Crystals of space group P2/c: minimum direct gap, effective hole mass and lattice parameter c

For 7 crystals of space group P2/c I ran r2SCAN+D3(BJ) calculations in VASP. The table gives the resulting minimum direct gap, effective hole mass and lattice parameter c. The mean atomic mass follows from the formula alone.

| crystal | minimum direct gap (eV) | mean atomic mass (u) | hole mass (mₑ) | c (Å) |
|---|---|---|---|---|
| ZrI4 | 2.189 | 119.8 | 0.727 | 7.10 |
| ZrHfSe4 | 0.889 | 97.6 | 0.544 | 6.52 |
| Cd2SO4 | 2.900 | 45.8 | 0.545 | 8.25 |
| Mg2SO4 | 1.418 | 20.7 | 0.482 | 8.07 |
| Hg2SO4 | 3.099 | 71.0 | 0.512 | 8.37 |
| Cu2SO4 | 1.224 | 31.9 | 1.775 | 8.21 |
| Zn2SO4 | 3.724 | 32.4 | 0.691 | 8.07 |

The effective hole mass and the mean atomic mass show no clear connection here. The effective hole mass is largest for Cu2SO4, with 1.775 mₑ, and smallest for Mg2SO4, with 0.482 mₑ. ZrHfSe4 and Cd2SO4 have nearly the same effective hole mass, 0.544 mₑ and 0.545 mₑ, but clearly different mean atomic masses: 97.6 u and 45.8 u.